Maximum atomic spin moment and maximum gap near the Fermi level across point defects in crystals that contain aluminium

The table below lists 10 point defects in crystals that contain aluminium with their maximum atomic spin moment and maximum gap near the Fermi level, all calculated with PBE+D3(BJ) in Quantum ESPRESSO.

```
crystal,crystal structure,defect,max. spin moment of an atom (μB),max. gap near the Fermi level (eV)
AlHO2,Cmc2_1,"H vacancy, +0.8% biaxial strain in the (010) plane, cell of 31 atoms",0.451,5.1
AlCl3,C2/m,"12.5% Zn, −1.5% biaxial strain in the (001) plane",0.079,4.9
AlClO,Pmmn,"N-doped, cell of 24 atoms",0.502,4.6
AlBN2,Cm,11.1% Zn,0.180,3.0
AlInO3,R3m,4.76% N,0.358,1.7
AlPS4,P222,"P vacancy (site 2 of 2), cell of 23 atoms",0.090,1.6
MgAl2SiO6,P-3m1,"Au-doped, cell of 40 atoms",0.453,1.1
AlB3P2N2,Cm,"B vacancy (site 1 of 3), cell of 31 atoms",0.132,0.8
Al2SeS,R3m,"Al-on-S antisite, cell of 28 atoms",0.083,0.6
AlBPN,P-6m2,"C-doped, cell of 48 atoms",0.372,0.4
```

N-doped AlClO has the largest maximum atomic spin moment of the table, 0.502 μB. At the other end is AlCl3 with 12.5% Zn, with 0.079 μB. We find no clear connection between the maximum atomic spin moment and the maximum gap near the Fermi level in these crystals. Although the H vacancy in AlHO2 and Au-doped MgAl2SiO6 share nearly the same maximum atomic spin moment, 0.451 μB and 0.453 μB, they differ clearly in maximum gap near the Fermi level, which is 5.1 eV for the H vacancy in AlHO2 and 1.1 eV for Au-doped MgAl2SiO6.